For 9 crystals of space group I422, the formation energy, lattice parameter c and mean nearest-neighbour distance were calculated with PBE. The program used was SIESTA 5.4.2. The table below shows the results.

| crystal | formation energy (eV/atom) | c (Å) | mean nearest-neighbour distance (Å) |
|---|---|---|---|
| YIn3Te4 | -0.46 | 7.711 | 3.150 |
| LuGa3Te4 | -0.41 | 7.159 | 2.959 |
| LaGa3Te4 | -0.61 | 7.102 | 2.977 |
| YAl3Te4 | -0.38 | 6.856 | 2.894 |
| In4CuAg | 0.02 | 5.501 | 2.886 |
| In4CuAu | -0.06 | 5.482 | 2.881 |
| In4CuPd | -0.19 | 5.472 | 2.835 |
| In4NiCu | 0.00 | 5.345 | 2.766 |
| Al4CuRh | -0.40 | 5.035 | 2.570 |

The largest lattice parameter c in the table belongs to YIn3Te4 (7.711 Å), and the smallest to Al4CuRh (5.035 Å). When the crystals are compared by lattice parameter c, those with a larger lattice parameter c mostly also have a larger mean nearest-neighbour distance. LuGa3Te4 and LaGa3Te4 do not follow this tendency. LuGa3Te4 has the larger lattice parameter c (7.159 Å against 7.102 Å), but its mean nearest-neighbour distance is smaller (2.959 Å against 2.977 Å). The mean lattice parameter c is 7.207 Å for the 4 crystals that contain tellurium and 5.367 Å for the crystals that do not.